**Crystals that contain selenium: densities of states near the Fermi level**

Calculated with LDA in PySCF, the densities of states near the Fermi level of 9 crystals that contain selenium are listed here. The structures used here had been relaxed with PBE+D3(BJ). Mean atomic masses come from the formulas, not from the calculations.

| crystal | structure | DOS within 0.2 eV of the Fermi level (states/eV per atom) | mean atomic mass (u) |
|---|---|---|---|
| Bi3Se4 | R-3m | 0.393 | 134.7 |
| TaWSe4 | P-6m2 | 0.411 | 113.4 |
| TaSnSe4 | P2/m | 0.403 | 102.6 |
| YMoSe3 | P3m1 | 0.603 | 84.4 |
| NbTeSe | P-3m1 | 0.971 | 99.8 |
| PtSe2 | CdI2 type | 0.238 | 117.7 |
| TiSn2Te3Se3 | P3m1 | 0.418 | 100.6 |
| YNbTe2Se2 | P-6m2 | 0.821 | 99.2 |
| Sn2TeSe2S | P3m1 | 0.453 | 92.5 |

Broadly, density of states near the Fermi level falls as mean atomic mass rises. NbTeSe and YMoSe3 go against this tendency. The mean atomic mass of NbTeSe is 99.8 u and that of YMoSe3 is 84.4 u, but the density of states near the Fermi level of NbTeSe, 0.971 states/eV per atom, is higher than that of YMoSe3, 0.603 states/eV per atom. Split by whether they contain tellurium, the crystals give mean densities of states near the Fermi level of 0.666 states/eV per atom for the 4 that do and 0.410 states/eV per atom for the others.